Below are mean nearest-neighbour distance, effective electron mass and minimum direct gap for 11 crystals of two elements. The values were computed with PBE+D3(BJ), using SIESTA. Mean atomic masses are taken from the formulas, not from the calculations.

| crystal | mean atomic mass (u) | mean nearest-neighbour distance (Å) | electron mass (mₑ) | minimum direct gap (eV) |
|---|---|---|---|---|
| K2S (antifluorite) | 37 | 3.1637 | 0.350 | 2.81 |
| Na2Te3 (Cmce) | 86 | 3.1048 | 0.190 | 0.64 |
| AgCl (rock salt) | 72 | 2.7654 | 0.269 | 3.24 |
| CaCl2 (R-3m) | 37 | 2.7532 | 0.853 | 5.57 |
| AlSb (zinc blende) | 74 | 2.6753 | 0.345 | 1.61 |
| CdCl2 (R-3m) | 61 | 2.6606 | 0.357 | 3.65 |
| SnS2 (Fd-3m) | 61 | 2.6027 | 0.394 | 1.13 |
| SrF2 (fluorite) | 42 | 2.5102 | 0.504 | 7.04 |
| ZnCl2 (R-3m) | 45 | 2.4796 | 0.372 | 4.62 |
| BP (zinc blende) | 21 | 1.9664 | 0.317 | 3.44 |
| SiO2 (Fd-3m) | 20 | 1.6247 | 1.108 | 6.22 |

As a tendency, effective electron mass is larger in crystals whose minimum direct gap is larger. BP and SnS2 depart from this. The minimum direct gap of BP is larger (3.44 eV against 1.13 eV), but its effective electron mass is smaller (0.317 mₑ against 0.394 mₑ). Likewise, AgCl has a larger minimum direct gap than AlSb (3.24 eV against 1.61 eV) and still a smaller effective electron mass (0.269 mₑ against 0.345 mₑ).